## Point defects in crystals that contain nitrogen: maximum gap near the Fermi level and maximum atomic spin moment

What follows is a table of 8 point defects in crystals that contain nitrogen together with their maximum gap near the Fermi level and maximum atomic spin moment. The values are not measured but calculated, using r2SCAN as implemented in Quantum ESPRESSO 7.5. It should be said that the structures were not relaxed in these calculations but had been relaxed beforehand with PBEsol.

```
crystal  crystal structure                             defect  max. gap near the Fermi level (eV)  max. spin moment of an atom (μB)
TiSiN2O                 Cc                             25% Cl                                 2.3                             0.396
Sc3AlN4              Pm-3m   O interstitial, cell of 33 atoms                                 0.5                             0.378
CsCSN                 Pnma          B-doped, cell of 32 atoms                                 3.6                             0.301
Si3N4                 P31c   N interstitial, cell of 29 atoms                                 2.4                             0.281
TiPN3                 Amm2        P vacancy, cell of 29 atoms                                 0.4                             0.254
AlN            zinc blende         Cd-doped, cell of 32 atoms                                 3.5                             0.133
NaNO2                 Imm2          W-doped, cell of 32 atoms                                 1.3                             0.125
ScAlN2                P3m1  Cu interstitial, cell of 37 atoms                                 2.2                             0.056
```

The largest maximum gap near the Fermi level in the table belongs to B-doped CsCSN and the smallest to the P vacancy in TiPN3, the two values being 3.6 eV and 0.4 eV. As far as this set of crystals is concerned, the maximum gap near the Fermi level gives no clear indication of the maximum atomic spin moment.